The table below lists the bulk modulus and Debye temperature of 9 crystals that contain platinum, all calculated with MACE-MPA-0 in MACE.

| crystal | bulk modulus (GPa) | elastic Debye temperature (K) |
|---|---|---|
| PtIrW2 (Pmm2) | 348.5 | 375.1 |
| MnFeNiPt (Pmmm) | 182.8 | 392.5 |
| MnFeCo5Pt (Pmmm) | 180.2 | 411.7 |
| Cu2PtRh (P3m1) | 178.6 | 312.9 |
| NiPtSi (half-Heusler) | 173.4 | 297.6 |
| Pt5RuSiGe2 (Pm) | 172.9 | 208.3 |
| Pt2SiGe (Pmc2_1) | 166.5 | 269.8 |
| PtAs2 (C2/c) | 112.7 | 286.7 |
| PdPt3Se8 (R-3) | 88.4 | 220.1 |

Going up in bulk modulus, the Debye temperature mostly goes up as well: a higher bulk modulus tends to come with a higher Debye temperature. It doesn't hold for PtIrW2 and MnFeCo5Pt. With 348.5 GPa against 180.2 GPa, PtIrW2 has the higher bulk modulus of the two, yet its Debye temperature (375.1 K) is lower than that of MnFeCo5Pt (411.7 K).